## Films that contain magnesium: work function, surface energy and density of states near the Fermi level

The table lists work function, surface energy and density of states near the Fermi level for 18 films that contain magnesium, calculated with PBE in VASP.

| crystal | crystal structure | film | work function (eV) | surface energy (J/m²) | DOS within 0.2 eV of the Fermi level (states/eV per atom) |
|---|---|---|---|---|---|
| MgCu2SnSe4(100) | C2/m | 19.0 Å | 5.374 | 0.2 | 0.32 |
| Mg2Sb3(11-20) | P-3m1 | 7.2 Å | 4.461 | 0.4 | 0.45 |
| SrMg(110) | CsCl type | 17.8 Å | 2.808 | 0.5 | 1.01 |
| SrMg2(10-10) | P6_3/mmc | 5.6 Å | 2.708 | 0.5 | 0.89 |
| Mg2Cd(001) | Cmcm | 5.0 Å | 3.827 | 0.6 | 0.41 |
| MgIn(110) | P4/mmm | 14.0 Å | 3.914 | 0.6 | 0.47 |
| Mg5Au(10-10) | R32 | 7.7 Å | 3.628 | 0.6 | 0.49 |
| Li2LuMg(110) | Heusler | 10.0 Å | 3.218 | 0.7 | 0.97 |
| Mg4ZnPd(100) | C2/m | 20.2 Å | 3.208 | 0.7 | 0.35 |
| LiMg2Ag(110) | Heusler | 4.7 Å | 3.542 | 0.7 | 0.58 |
| MgNiBi(110) | half-Heusler | 11.1 Å | 4.122 | 0.8 | 0.49 |
| La6MgIn(010) | Cm | 5.6 Å | 2.865 | 0.8 | 1.75 |
| Mg2ZnPd(110) | Heusler | 9.1 Å | 3.845 | 0.9 | 0.50 |
| MgPd(110) | CsCl type | 6.8 Å | 4.088 | 1.1 | 0.39 |
| YMgTl(10-10) | P-62m | 6.5 Å | 3.221 | 1.1 | 1.14 |
| Mg2PdPt(010) | C2/m | 4.5 Å | 3.882 | 1.1 | 0.52 |
| MgHf(11-20) | WC type | 6.1 Å | 3.455 | 1.3 | 1.33 |
| MgB2(11-20) | P6/mmm | 6.2 Å | 4.311 | 2.3 | 0.32 |

Of all entries, MgCu2SnSe4(100) reaches the largest work function (5.374 eV), while SrMg2(10-10) has the smallest (2.708 eV). The work function and the density of states near the Fermi level tend to move in opposite directions across the table.

Compare Mg2PdPt(010) with Mg4ZnPd(100): work function 3.882 eV and 3.208 eV, density of states near the Fermi level 0.52 states/eV per atom and 0.35 states/eV per atom. Here the larger work function comes with the higher density of states near the Fermi level. Mg4ZnPd(100): work function 3.208 eV, density of states near the Fermi level 0.35 states/eV per atom. YMgTl(10-10): work function 3.221 eV, density of states near the Fermi level 1.14 states/eV per atom. Close in work function, far apart in density of states near the Fermi level.